Calculated static permittivity, Debye temperature and Young's modulus of crystals of 5 elements

This table collects the static permittivity, Debye temperature and Young's modulus of 13 crystals of 5 elements. Each value was calculated in the unnamed code with PBEsol.

| crystal | structure | static relative permittivity | elastic Debye temperature (K) | Young's modulus (GPa) |
|---|---|---|---|---|
| Mg3Si2GeP3N3 | P31m | 11 | 504.84 | 110.1 |
| YScAlGaN4 | Cm | 29 | 555.22 | 178.2 |
| Cs2LiGaH4F2 | C2/m | 9 | 236.98 | 32.8 |
| Li4Cd2GeSnS8 | Pm | 8 | 256.89 | 41.1 |
| Li2MgSiSe3S | Cm | 7 | 264.02 | 41.1 |
| AlAgSiTeSe3 | P1 | 11 | 225.72 | 50.3 |
| Rb2KTaNb2O9 | P3m1 | 44 | 342.77 | 96.8 |
| Zn2AlAgSe2S2 | Fmm2 | 10 | 279.40 | 68.1 |
| Mg3Zn2CdSe3S3 | P31m | 9 | 262.11 | 52.0 |
| AlAgSiTe3Se | P1 | 12 | 207.11 | 48.2 |
| Rb2KTa2NbO9 | P3m1 | 72 | 347.31 | 111.5 |
| CuAg2Se3C3N3 | Cm | 6 | 184.76 | 24.3 |
| Li2ZnSiSe2S2 | C2 | 8 | 289.62 | 49.9 |

The static permittivity ranges from 6 for CuAg2Se3C3N3 to 72 for Rb2KTa2NbO9. The static permittivity and the Young's modulus tend to rise together: where the static permittivity is higher, the Young's modulus is mostly higher too. The trend does not hold for AlAgSiTe3Se and Zn2AlAgSe2S2. Although the static permittivity of AlAgSiTe3Se is higher, at 12 compared with 10, its Young's modulus is lower: 48.2 GPa against 68.1 GPa. Averaged over the 7 crystals that contain selenium, the static permittivity is 9. For the remaining crystals the mean is 29.